## Crystals of space group C2/m: degree of spin polarisation near the Fermi level and formation energy

This table holds 8 crystals of space group C2/m. The degree of spin polarisation near the Fermi level and formation energy shown for each were calculated with PBEsol in VASP 6.6.1.

| crystal | degree of spin polarisation (%) | formation energy (eV/atom) |
|---|---|---|
| CuSnO3 | 99.6 | -1.16 |
| Co2NiPt3 | 63.8 | -0.03 |
| FeCo3Si2 | 36.5 | -0.47 |
| Co6Ru | 26.4 | 0.10 |
| Fe3S4 | 15.8 | -0.57 |
| Ni2Cu3 | 12.2 | 0.01 |
| TaMnGe4 | 10.9 | -0.12 |
| ZrVCo4Si4 | 6.0 | -0.64 |

Sorting the table by degree of spin polarisation near the Fermi level does not bring the formation energy values into any recognizable order. Of all entries, Co6Ru has the highest formation energy, at 0.10 eV/atom, and CuSnO3 the lowest, at -1.16 eV/atom.